Values of work function and density of states near the Fermi level are given for 9 films with (001) faces that contain nickel. All were obtained from LDA calculations performed with VASP 6.6.1. The crystal structures were relaxed beforehand with PBEsol, a different method from the one used for these values.

\begin{tabular}{lrrrr}
\hline
crystal & crystal structure & film & work function (eV) & DOS within 0.2 eV of the Fermi level (states/eV per atom) \\
\hline
NiGe(001) & – & 12 Å, Ge at the surface & 4.65 & 0.458 \\
LaMg2Ni(001) & Cmcm & 8.2 Å & 3.38 & 0.725 \\
NiSn(001) & Pnma & 8.7 Å & 4.41 & 0.601 \\
NiPd3(001) & C2/c & 4.4 Å & 5.56 & 1.798 \\
Al6Ni5Pd(001) & C2/m & 18.4 Å & 4.92 & 0.441 \\
Ni2SiGe(001) & P2\_1/m & 17.0 Å & 4.69 & 0.348 \\
Al4Ni3(001) & C2/m & 18.6 Å & 4.99 & 0.389 \\
NiPdSi2(001) & P2\_1/m & 11.7 Å & 4.77 & 0.413 \\
NiPdSiGe(001) & P2\_1/m & 12.0 Å & 4.81 & 0.392 \\
\hline
\end{tabular}

NiPd3(001) has the largest work function in the table, 5.56 eV. The smallest value, 3.38 eV, belongs to LaMg2Ni(001). The values show no systematic dependence of the density of states near the Fermi level on the work function. For the 4 crystals that contain palladium, the work function averages 5.01 eV. The remaining crystals average 4.42 eV.